# Mean nearest-neighbour distance and formation energy in crystals of space group Ama2, computed values

Here you find calculated mean nearest-neighbour distance and formation energy for 10 crystals of space group Ama2. The method is PBEsol, and the program is the unnamed code. The mean atomic mass does not come from the calculations. You can get it from the formula alone.

| crystal | mean nearest-neighbour distance (Å) | formation energy (eV/atom) | mean atomic mass (u) |
|---|---|---|---|
| LiVAlP3 | 2.3259 | -0.2661 | 30 |
| CdCu2SiS4 | 2.2130 | -0.4126 | 49 |
| CdCu2SiO4 | 1.8140 | -1.2258 | 41 |
| TiZnCu2Se2S2 | 2.3008 | -0.5970 | 58 |
| LiTaGaP3 | 2.4340 | -0.3520 | 58 |
| LiTaInP3 | 2.4449 | -0.1654 | 66 |
| LiTaAlP3 | 2.3861 | -0.3176 | 51 |
| NbMn2Ge | 2.3798 | -0.1861 | 69 |
| Al2SnO4 | 1.8123 | -2.4985 | 34 |
| Al2PbO4 | 1.8372 | -2.4983 | 46 |

Compare the mean nearest-neighbour distance and formation energy columns. Mostly, where the mean nearest-neighbour distance is larger, the formation energy is higher too. Take LiTaGaP3 and LiVAlP3. The mean nearest-neighbour distance of LiTaGaP3 is larger (2.4340 Å vs. 2.3259 Å), but its formation energy is lower (-0.3520 eV/atom vs. -0.2661 eV/atom). This goes against the trend. Going down a group gives this series: LiTaAlP3 -0.3176 eV/atom, LiTaGaP3 -0.3520 eV/atom, LiTaInP3 -0.1654 eV/atom. The formation energy shows no steady rise or fall.

These calculations do not show whether all of these crystals can be made. Some exist only on paper.